**Point defects in crystals that contain oxygen: defect formation energy, maximum atomic spin moment, gap between filled and empty levels and maximum shift of a host atom**

The following values are calculated, not measured: defect formation energy, maximum atomic spin moment, gap between filled and empty levels and maximum shift of a host atom for 6 point defects in crystals that contain oxygen, obtained with rVV10 in the unnamed code.

```
crystal,crystal structure,defect,defect formation energy (eV),max. spin moment of an atom (μB),gap between filled and empty levels (eV),max. shift of a host atom (Å)
SnO,Pmn2_1,"H interstitial, +2.4% biaxial strain in the (010) plane, cell of 33 atoms",1.03,0.06,0.035,1.08
Cu2SO4,Fddd,"S-on-Cu antisite, cell of 28 atoms",0.95,0.33,0.074,1.04
CrO3,Ama2,"Cr vacancy, cell of 31 atoms",2.02,0.41,0.342,1.03
Bi2SeO5,Aem2,"Bi vacancy (site 2 of 3), cell of 31 atoms",6.28,0.53,0.561,0.76
GeSnO4,P-3m1,"Ge vacancy, cell of 23 atoms",9.06,0.46,0.000,0.22
MgO,rock salt,"Mg vacancy, cell of 53 atoms",2.36,0.17,0.000,0.11
```

On the whole, the maximum atomic spin moment follows the defect formation energy: where the defect formation energy is higher, the maximum atomic spin moment is usually larger too. This does not hold for the H interstitial in SnO and the S-on-Cu antisite in Cu2SO4. Although the defect formation energy of the H interstitial in SnO is higher (1.03 eV compared with 0.95 eV), its maximum atomic spin moment is smaller (0.06 μB compared with 0.33 μB). The H interstitial in SnO shows the smallest maximum atomic spin moment (0.06 μB), and the Bi vacancy in Bi2SeO5 the largest (0.53 μB). For the defects, which are neutral, the energies are referenced to the pure elements as the source and sink of atoms.